**Calculated substitution energy, maximum atomic spin moment and maximum gap near the Fermi level of zirconium-doped crystals**

Below are the substitution energy, maximum atomic spin moment and maximum gap near the Fermi level of 10 zirconium-doped crystals. These were computed, not measured. We used r2SCAN as run in VASP 6.6.1.

| crystal | crystal structure | defect | substitution energy (eV) | max. spin moment of an atom (μB) | max. gap near the Fermi level (eV) |
|---|---|---|---|---|---|
| Na3BiO4 | P2/c | Zr-doped, cell of 32 atoms | -6.15 | 0.40 | 2.30 |
| KLiNb2O6 | C2 | Zr-doped, cell of 30 atoms | 0.75 | 0.43 | 2.57 |
| ZnS | wurtzite | Zr-doped, cell of 36 atoms | 1.00 | 1.16 | 2.54 |
| YNbO4 | C2/c | Zr-doped, cell of 24 atoms | 1.03 | 0.23 | 3.90 |
| LaYTa2O8 | C2 | Zr-doped, cell of 24 atoms | 1.43 | 0.20 | 4.43 |
| YScTa2O8 | P2 | Zr-doped, cell of 48 atoms | 1.82 | 0.11 | 4.57 |
| ScTaO4 | P2/c | Zr-doped, cell of 24 atoms | 1.90 | 0.19 | 4.43 |
| YClO | P4/nmm | Zr-doped, cell of 24 atoms | 2.63 | 0.64 | 4.25 |
| YScF6 | Fm-3m | Zr-doped, cell of 32 atoms | 3.40 | 0.56 | 6.96 |
| LaYAl2O6 | R32 | Zr-doped, cell of 40 atoms | 3.56 | 0.68 | 4.18 |

A larger maximum gap near the Fermi level generally went with a higher substitution energy. This was a tendency, not a strict rule. The tendency failed for Zr-doped YScTa2O8 and Zr-doped LaYAl2O6. Zr-doped YScTa2O8 had a larger maximum gap near the Fermi level (4.57 eV against 4.18 eV). But its substitution energy of 1.82 eV was lower than the 3.56 eV of Zr-doped LaYAl2O6.

The maximum gap near the Fermi level ranged from 2.30 eV for Zr-doped Na3BiO4 to 6.96 eV for Zr-doped YScF6. Among the crystals that contain scandium, 3 in all, the maximum gap near the Fermi level averaged 5.32 eV. The remaining crystals averaged 3.45 eV.

The defects were neutral. Their energies were taken for atoms exchanged with the pure elements.